**Computed formation energy, lattice parameter a and density of states near the Fermi level across crystals with the cubic perovskite structure**

The following table gives formation energy, lattice parameter a and density of states near the Fermi level for each of 8 crystals with the cubic perovskite structure, as calculated at the PBE level in SIESTA.

| crystal | formation energy (eV/atom) | a (Å) | DOS within 0.2 eV of the Fermi level (states/eV per atom) |
|---|---|---|---|
| CaCuH3 | -0.361 | 3.619 | 0.0 |
| CaNiH3 | -0.532 | 3.526 | 0.2 |
| CaPdH3 | -0.589 | 3.717 | 0.1 |
| AlInO3 | -1.881 | 3.727 | 0.3 |
| TiGaO3 | -2.005 | 3.878 | 0.4 |
| TiInO3 | -2.163 | 3.922 | 0.3 |
| SrNbO3 | -2.961 | 4.067 | 0.2 |
| LaTiO3 | -3.294 | 3.960 | 0.4 |

Among these crystals, SrNbO3 has the largest lattice parameter a (4.067 Å), while CaNiH3 has the smallest (3.526 Å). When the crystals are compared pairwise, the one with the higher formation energy mostly has the smaller lattice parameter a. Not every pair follows the rule. For CaCuH3 the formation energy is -0.361 eV/atom and for CaNiH3 it is -0.532 eV/atom, yet the lattice parameter a of CaCuH3 (3.619 Å) is larger than that of CaNiH3 (3.526 Å). The mean lattice parameter a is 3.911 Å for the crystals outside the group of 3 that contain calcium, and 3.621 Å within that group.